**A table of longitudinal speed of sound, Young's modulus and elastic constant C12 for crystals that contain titanium**

Using MACE-MPA-0 as implemented in MACE 0.3.16, we computed the longitudinal speed of sound, Young's modulus and elastic constant C12 of 9 crystals that contain titanium, and the table shows them side by side.

| crystal | longitudinal speed of sound (km/s) | Young's modulus (GPa) | C12 (GPa) |
|---|---|---|---|
| TiP (rock salt) | 7.296 | 212.5 | 16.2 |
| TiMnBiAs (P3m1) | 3.938 | 104.3 | 39.8 |
| Ba3Zr2TiO9 (P-3m1) | 6.717 | 219.4 | 95.1 |
| ZrTiGe (P-62m) | 6.140 | 199.1 | 96.7 |
| TiAl3Ir2 (P-3m1) | 4.874 | 158.2 | 97.9 |
| Mg4TiSiO8 (F-43m) | 9.012 | 228.2 | 108.2 |
| TiNbGe (P-62m) | 6.559 | 246.3 | 121.0 |
| TiIrRuW (P4mm) | 4.484 | 155.5 | 199.4 |
| TiMoCN (P4mm) | 8.293 | 357.6 | 268.0 |

Across the table, Young's moduli run from 104.3 GPa for TiMnBiAs to 357.6 GPa for TiMoCN. As a rule, though not without exceptions, the Young's modulus is higher where the longitudinal speed of sound is higher. TiP and TiNbGe do not fit the pattern. The longitudinal speed of sound of TiP, 7.296 km/s, is higher than that of TiNbGe, 6.559 km/s, but its Young's modulus is lower: 212.5 GPa versus 246.3 GPa.